### Crystals that contain indium: density and elastic constant C12

The table below lists the density and elastic constant C12 of 12 crystals that contain indium, all calculated with MACE-MPA-0 in MACE 0.3.16.

| crystal | structure | density (g/cm³) | C12 (GPa) |
|---|---|---|---|
| InNi2Cu | P4/mmm | 9.15 | 94 |
| GaIn4Sb5 | R3m | 5.42 | 29 |
| LiInGe | half-Heusler | 5.00 | 31 |
| InAgAuPd | F-43m | 12.09 | 109 |
| Li4InAg2Bi | R3m | 6.17 | 23 |
| TmInAg2 | Heusler | 9.89 | 68 |
| In2CN | R-3m | 7.84 | 76 |
| In2CdSe4 | I-4 | 5.10 | 20 |
| In5B2Sb7 | R3m | 5.54 | 33 |
| In4SbAsP2 | R3m | 5.04 | 39 |
| GaInSb2 | P-4m2 | 5.41 | 18 |
| In2PN | P-4m2 | 5.57 | 49 |

Elastic constant C12 and density tend to move together here. The crystals with a higher elastic constant C12 mostly show a higher density. In4SbAsP2 and Li4InAg2Bi go against this. In4SbAsP2 has the higher elastic constant C12 of the two (39 GPa against 23 GPa), yet its density is lower: 5.04 g/cm³ against 6.17 g/cm³. The 3 crystals that contain silver have a mean density of 9.38 g/cm³, the others one of 6.01 g/cm³.